## Formation energy and density for a set of crystals that contain bismuth

Calculations with PBEsol in VASP 6.6.1 were carried out for 9 crystals that contain bismuth. The table gives the resulting formation energy and density.

```
crystal,structure,formation energy (eV/atom),density (g/cm³)
MgAuBi,P4/nmm,-0.238,10.150
BaSrHf2Pd4Bi4,R3m,-0.640,9.921
In2BiSb3,P-6m2,0.060,8.051
Y5Bi3,P6_3/mcm,-0.813,7.948
Bi5As3Te6,Pm,-0.051,7.858
SrTaPbBiO6,Cm,-2.134,7.838
BaNaHfBiO6,F-43m,-2.331,7.556
In2Bi,antifluorite,0.116,7.285
GeBiSbSe4,I-4m2,-0.200,6.550
```

The density ranges from 6.550 g/cm³ for GeBiSbSe4 to 10.150 g/cm³ for MgAuBi. Within this set, the formation energy shows no evident dependence on the density.